Computed longitudinal speed of sound, minimum optical phonon frequency and Poisson's ratio of crystals of space group Pmm2 that contain copper

This data set holds 7 crystals of space group Pmm2 that contain copper with their longitudinal speed of sound, minimum optical phonon frequency and Poisson's ratio, all calculated with PET-OMat-S using UPET 0.3.1.

| crystal | longitudinal speed of sound (km/s) | min. optical phonon at Γ (cm⁻¹) | Poisson's ratio |
|---|---|---|---|
| NiCu2Ag3Sn2 | 3.642 | 29.56 | 0.374 |
| MnCoCu5Pd | 4.798 | 112.47 | 0.335 |
| In3Cu2Au2Sn | 3.108 | 30.65 | 0.358 |
| TiAlCu6 | 5.179 | 95.58 | 0.347 |
| NiCuAuSn | 3.631 | 47.46 | 0.393 |
| Al4NiCu2Pt | 5.120 | 63.73 | 0.361 |
| Co2NiCu | 5.670 | 117.51 | 0.325 |

Co2NiCu came out with the highest longitudinal speed of sound (5.670 km/s), while In3Cu2Au2Sn had the lowest (3.108 km/s). Where the longitudinal speed of sound was higher, the minimum optical phonon frequency was mostly higher too. Not every pair followed it. NiCu2Ag3Sn2 had a higher longitudinal speed of sound than In3Cu2Au2Sn (3.642 km/s against 3.108 km/s), but a minimum optical phonon frequency of 29.56 cm⁻¹, which was lower than the 30.65 cm⁻¹ of In3Cu2Au2Sn.